## Calculated maximum shift of a host atom and defect formation energy of carbon vacancies in crystals that contain carbon

This table reports calculated maximum shift of a host atom and defect formation energy for 15 carbon vacancies in crystals that contain carbon. The calculations were made with PET-OMAD-S in UPET 0.3.1.

| crystal | crystal structure | defect | max. shift of a host atom (Å) | defect formation energy (eV) |
|---|---|---|---|---|
| TiVC2 | R-3m | C vacancy, cell of 27 atoms | 0.13 | 0.243 |
| TiTaC2 | P4/mmm | C vacancy (next to 2 Ta and 4 Ti), cell of 31 atoms | 0.10 | 0.866 |
| Ti2GaC | P6_3/mmc | C vacancy, cell of 31 atoms | 0.06 | 3.130 |
| HfSiC2 | P3m1 | C vacancy (next to 1 Hf and 3 Si), cell of 31 atoms | 0.20 | 0.975 |
| Si7Ge2SnC6 | Pm | C vacancy (site 5 of 6), cell of 31 atoms | 1.29 | 2.393 |
| MoSiC2 | P-4m2 | C vacancy, cell of 31 atoms | 0.29 | 0.631 |
| Ge5C | P3m1 | C vacancy, cell of 23 atoms | 1.26 | −1.697 |
| HfTiCN | R3m | C vacancy, cell of 27 atoms | 0.13 | 1.758 |
| ZrTa2C3 | Pmmm | C vacancy (site 4 of 4), cell of 23 atoms | 0.13 | 0.707 |
| SrHfB2C2 | P-3m1 | C vacancy, cell of 23 atoms | 0.12 | 2.773 |
| HfTi2CN2 | P3m1 | C vacancy, cell of 23 atoms | 0.09 | 1.544 |
| Si5C3 | Pm | C vacancy (site 2 of 3), cell of 31 atoms | 1.18 | 0.070 |
| SiC | wurtzite | C vacancy, +1.5% biaxial strain in the (0001) plane, cell of 35 atoms | 0.09 | 3.478 |
| Hf2TiC3 | I4/mmm | C vacancy (next to 2 Hf and 4 Ti), cell of 29 atoms | 0.17 | 0.707 |
| Ti2C | Fd-3m | C vacancy, cell of 23 atoms | 0.05 | 3.051 |

A higher defect formation energy usually goes with a smaller maximum shift of a host atom in this table. The tendency does not hold for the C vacancy in Si7Ge2SnC6 and the C vacancy in TiVC2. The defect formation energy is 2.393 eV for the C vacancy in Si7Ge2SnC6 and 0.243 eV for the C vacancy in TiVC2, so it is higher for the C vacancy in Si7Ge2SnC6, whereas the maximum shift of a host atom of the C vacancy in Si7Ge2SnC6 (1.29 Å) is larger than that of the C vacancy in TiVC2 (0.13 Å). The C vacancy in SiC has the highest defect formation energy in the table, at 3.478 eV, while the C vacancy in Ge5C has the lowest, at −1.697 eV. Each defect is neutral, and its energy is stated for atoms exchanged with the pure elements.